Crystals that contain titanium: formation energy, density and mean nearest-neighbour distance

Listed here are 9 crystals that contain titanium together with their formation energy, density and mean nearest-neighbour distance, each obtained from an r2SCAN+SOC calculation in the unnamed plane-wave code.

```
crystal      structure  formation energy (eV/atom)  density (g/cm³)  mean nearest-neighbour distance (Å)
Zr4Ti4Ag3Hg       I4mm                      -0.093              7.7                               2.8663
Ti2AlAg           P3m1                      -0.097              5.7                               2.7755
Ti2TaW5         I4/mmm                       0.004             15.4                               2.7534
Ti3Cu2W         P4/mmm                      -0.034              8.4                               2.6700
Ti3Mo2            R-3m                      -0.110              6.9                               2.6418
TiZnIr2        Heusler                      -0.779             14.7                               2.6331
TiWSi2Ge2         F222                      -0.210              8.2                               2.5297
ZrTiW2N2          Amm2                      -0.711             11.3                               2.0492
TiNb2SiC4         P3m1                      -0.138              5.0                               1.9967
```

The mean nearest-neighbour distance ranges from 1.9967 Å for TiNb2SiC4 to 2.8663 Å for Zr4Ti4Ag3Hg. Crystals with a higher formation energy mostly also have a larger mean nearest-neighbour distance. TiNb2SiC4 goes against this trend. Its formation energy is higher than that of TiZnIr2, -0.138 eV/atom against -0.779 eV/atom. Yet its mean nearest-neighbour distance is smaller, 1.9967 Å against 2.6331 Å.